# A table of crystals that contain sodium with density, formation energy and volume per atom

So we have 19 crystals that contain sodium. For each, the table shows the density, formation energy and volume per atom, calculated with MACE-MPA-0+D3(BJ). The code was MACE 0.3.16.

```
crystal      structure  density (g/cm³)  formation energy (eV/atom)  volume per atom (Å³)
NaAg2PS4       P-42_1m            3.715                      -0.452                  22.2
NaLi2Sb         P6_3mc            3.065                      -0.554                  21.5
Na2TlAgO2         I4mm            6.219                      -0.942                  17.4
NaAlSe2          I-42d            3.476                      -1.046                  24.8
NaGa2AgBr8        Amm2            3.714                      -1.119                  33.9
NaGeNO          Pca2_1            4.015                      -1.214                  13.0
Na2Bi2SO3         Imm2            5.846                      -1.310                  19.3
Na2PbO2     P2_12_12_1            5.777                      -1.427                  16.4
Na2SeO3           P321            3.383                      -1.631                  14.1
Na2TeO3           P321            4.093                      -1.657                  15.0
NaSbO3            Cmcm            5.546                      -1.822                  11.5
Na2CO3        P6_3/mmc            2.349                      -1.927                  12.5
NaYS2             R-3m            3.322                      -2.002                  22.0
NaCaSiHO4         P2_1            2.766                      -2.670                  11.7
Na2TaNbO6        Fm-3m            5.494                      -2.714                  12.6
NaSc2AgO4         C2/m            4.830                      -2.716                  12.2
NaLiTa2O6         Cmmm            6.905                      -2.833                  11.7
NaTaO3            Pnma            7.054                      -2.865                  11.9
NaLuO2        I4_1/amd            7.586                      -3.121                  12.6
```

The volume per atom runs from 11.5 Å³ for NaSbO3 up to 33.9 Å³ for NaGa2AgBr8. Put the volume per atom next to the formation energy. Mostly, when one goes up, so does the other. Here's an exception. The volume per atom of NaYS2, 22.0 Å³, is larger than the 13.0 Å³ of NaGeNO. Even so, the formation energy of NaYS2 is lower: -2.002 eV/atom, where NaGeNO has -1.214 eV/atom. NaAg2PS4 and NaYS2 have nearly equal volumes per atom, 22.2 Å³ and 22.0 Å³. Their formation energies differ clearly, -0.452 eV/atom and -2.002 eV/atom.

A caveat. Not all of these crystals may be makeable. This kind of calculation does not say. Some are known only on paper.